Here we have 12 films with (100) faces. Their surface energy, work function and density of states near the Fermi level were computed with PBEsol, using SIESTA.

```
crystal,crystal structure,film,surface energy (J/m²),work function (eV),DOS within 0.2 eV of the Fermi level (states/eV per atom)
NbMo2(100),Fmmm,6.3 Å,3.67,3.3,1.339
CoNi3(100),I4/mmm,3.5 Å,3.13,4.6,1.518
CoCuSi2(100),Pmn2_1,5.1 Å,2.17,4.4,0.464
TiSi(100),Pnma,12.9 Å,2.73,2.7,0.507
SrSnP(100),P4/nmm,4.3 Å,0.78,3.2,0.323
NbNi3(100),Pmmn,6.3 Å,2.65,4.6,0.498
HfNi2Si2(100),I4/mmm,5.6 Å,2.67,4.4,0.740
CoAuSi2(100),Pmn2_1,5.2 Å,1.74,4.6,0.466
TaGa3(100),I4/mmm,5.7 Å,1.81,4.4,0.638
RhGe(100),Pnma,11.3 Å,2.33,4.5,0.579
MnFe5(100),P2/m,4.8 Å,3.38,3.8,0.986
Zr2InNi2(100),P4/mbm,10.7 Å,2.28,3.3,0.889
```

For the density of states near the Fermi level, the extremes are CoNi3(100) (1.518 states/eV per atom) and SrSnP(100) (0.323 states/eV per atom). If you compare crystals two at a time, the one with the higher density of states near the Fermi level mostly also has the higher surface energy. The tendency does not hold for Zr2InNi2(100) compared with TiSi(100). Although the density of states near the Fermi level of Zr2InNi2(100) is higher, at 0.889 states/eV per atom against 0.507 states/eV per atom, its surface energy of 2.28 J/m² is lower than the 2.73 J/m² of TiSi(100).